**Electron affinity, band gap and ionisation energy of sheets that contain tellurium**

We ran PBEsol+D3(BJ) calculations in GPAW 26.7.0 for 20 sheets that contain tellurium. The table shows the resulting electron affinity, band gap and ionisation energy. The crystal structures were relaxed beforehand with PBE+D3(BJ).

| crystal | form | electron affinity (eV) | band gap (eV) | ionisation energy (eV) |
|---|---|---|---|---|
| Sb2Te2Se | 3 layers | 4.51 | 0.221 | 4.7 |
| BiSbTe3 | 3 layers | 4.29 | 0.362 | 4.6 |
| GaTe | 4 layers | 4.03 | 0.370 | 4.4 |
| BiSb3Te6 | 2 layers | 4.41 | 0.385 | 4.8 |
| Sb2Te3 | 2 layers | 4.12 | 0.414 | 4.5 |
| InCuTe2 | 2 layers | 3.84 | 0.443 | 4.3 |
| Bi3SbTe6 | 2 layers | 4.48 | 0.456 | 4.9 |
| Bi2Sb4Te6Se3 | 2 layers | 4.31 | 0.462 | 4.8 |
| Bi4Sb2Te9 | 2 layers | 4.25 | 0.499 | 4.7 |
| Bi2TeSe2 | 2 layers | 4.65 | 0.695 | 5.3 |
| BiSb3Te5Se | single layer | 4.17 | 0.711 | 4.9 |
| Bi2Sb2Te3S3 | single layer | 4.60 | 0.750 | 5.4 |
| Bi2Sb4Te3Se6 | single layer | 4.52 | 0.838 | 5.4 |
| Sb2Te2O | single layer | 3.54 | 0.927 | 4.5 |
| Bi2Te3 | single layer | 4.19 | 1.056 | 5.2 |
| Ga4TeSe3 | 2 layers | 4.06 | 1.186 | 5.2 |
| Ga3Te2Se | 2 layers | 3.83 | 1.244 | 5.1 |
| InTe | single layer | 3.95 | 1.561 | 5.5 |
| GaTeCl | 3 layers | 4.09 | 2.195 | 6.3 |
| TeO2 | single layer | 3.14 | 2.482 | 5.6 |

In this table, band gap and ionisation energy tend to rise together. Compare Sb2Te2O (band gap 0.927 eV, ionisation energy 4.5 eV) with Bi3SbTe6 (band gap 0.456 eV, ionisation energy 4.9 eV). Here the crystal with the larger band gap has the lower ionisation energy. Among the entries, 11 contain antimony. Their band gap averages 0.548 eV, while the other crystals average 1.248 eV. The largest band gap in the table belongs to TeO2, at 2.482 eV. The smallest belongs to Sb2Te2Se, at 0.221 eV.